The table below lists 16 point defects in crystals that contain iodine with their distance to the site's neighbours and maximum gap near the Fermi level. All values were calculated with r2SCAN in VASP.

\begin{tabular}{lrrrr}
\hline
crystal & crystal structure & defect & mean distance to neighbours (Å) & max. gap near the Fermi level (eV) \\
\hline
KI & rock salt & Ag-doped, cell of 32 atoms & 3.3883 & 3.71 \\
KNa3I4 & Pm-3m & Te-doped, cell of 32 atoms & 3.3452 & 3.46 \\
LiIO3 & P6\_3 & Pb-doped, cell of 30 atoms & 2.4714 & 2.94 \\
ZnI2O6 & P2\_1 & 12.5\% Si & 1.6166 & 2.92 \\
CsRbIBr & P4/mmm & S-doped, cell of 32 atoms & 3.6732 & 2.64 \\
RbIO3 & R3m & 25\% Ba & 3.1085 & 2.63 \\
CdI2 & – & 12.5\% S, sheet & 2.6383 & 2.11 \\
TlPbI3 & Cmcm & Bi-doped, cell of 30 atoms & 3.2004 & 2.05 \\
MgScSe2I & I-4m2 & Zr-doped, cell of 25 atoms & 2.6050 & 1.76 \\
CuI & zinc blende & Te-doped, cell of 32 atoms & 2.4851 & 1.66 \\
Ca2AsI & P3m1 & 11.1\% Sn & 3.1163 & 1.11 \\
Cd2As3I & C2/c & 25\% Se & 2.6669 & 1.07 \\
MnSbSe2I & C2/m & 16.7\% Sn & 2.9898 & 1.02 \\
CsGeI3 & R3m & 4.76\% S & 2.2978 & 0.99 \\
In2SbI & – & 11.1\% Se, sheet & 2.7213 & 0.82 \\
Cs2PtI6 & Fm-3m & 12.5\% Ba & 3.9063 & 0.72 \\
\hline
\end{tabular}

For these crystals, the maximum gap near the Fermi level and the distance to the site's neighbours appear to be unrelated.